Calculated Young's modulus, elastic constant C44, density and volume per atom for crystals with the fcc structure

Values of Young's modulus, elastic constant C44, density and volume per atom for 6 crystals with the fcc structure follow. They were calculated with vdW-DF-cx in SIESTA 5.4.2.

```json
[
  {"crystal": "Co", "Young's modulus (GPa)": 286, "C44 (GPa)": 169.26, "density (g/cm³)": 9.301, "volume per atom (Å³)": 10.52},
  {"crystal": "Cu", "Young's modulus (GPa)": 176, "C44 (GPa)": 104.48, "density (g/cm³)": 9.190, "volume per atom (Å³)": 11.48},
  {"crystal": "Ir", "Young's modulus (GPa)": 561, "C44 (GPa)": 275.72, "density (g/cm³)": 22.489, "volume per atom (Å³)": 14.19},
  {"crystal": "Al", "Young's modulus (GPa)": 84, "C44 (GPa)": 34.61, "density (g/cm³)": 2.731, "volume per atom (Å³)": 16.40},
  {"crystal": "Ti", "Young's modulus (GPa)": 104, "C44 (GPa)": 63.56, "density (g/cm³)": 4.717, "volume per atom (Å³)": 16.85},
  {"crystal": "Au", "Young's modulus (GPa)": 109, "C44 (GPa)": 63.76, "density (g/cm³)": 18.986, "volume per atom (Å³)": 17.23}
]
```

The highest elastic constant C44 belongs to Ir, at 275.72 GPa. The lowest elastic constant C44 belongs to Al, at 34.61 GPa. Sorted by Young's modulus, the crystals stand in the same order as sorted by elastic constant C44, without exception.